# The mean nearest-neighbour distance, formation energy and density of some crystals of space group P4/nmm that contain copper

For 10 crystals of space group P4/nmm that contain copper, we worked out the mean nearest-neighbour distance, formation energy and density. The method was PET-OMat-S, and the program was UPET 0.3.1. The table shows the values.

| crystal | mean nearest-neighbour distance (Å) | formation energy (eV/atom) | density (g/cm³) |
|---|---|---|---|
| Cu2Sn | 2.60 | -0.0119 | 8.4 |
| MnCuAs | 2.48 | -0.0212 | 7.4 |
| Cu3Mo2 | 2.58 | 0.1821 | 9.5 |
| Cu2AuPdSn2 | 2.69 | -0.1819 | 10.3 |
| KCuTe | 2.97 | -0.5197 | 4.6 |
| Ti2Cu3 | 2.59 | -0.1265 | 6.9 |
| Ta2Cu3 | 2.62 | 0.0818 | 12.7 |
| ZrCuPb2 | 2.91 | -0.0253 | 10.7 |
| LaCu2Sn2 | 2.76 | -0.4829 | 7.7 |
| CuW | 2.59 | 0.3319 | 14.3 |

In most cases, a higher formation energy goes with a smaller mean nearest-neighbour distance. There may be exceptions. Ta2Cu3 does not fit the trend when compared with Ti2Cu3. It has the higher formation energy of the two (0.0818 eV/atom and -0.1265 eV/atom). However, its mean nearest-neighbour distance is larger (2.62 Å and 2.59 Å). The formation energy is highest for CuW, at 0.3319 eV/atom. It is lowest for KCuTe, at -0.5197 eV/atom.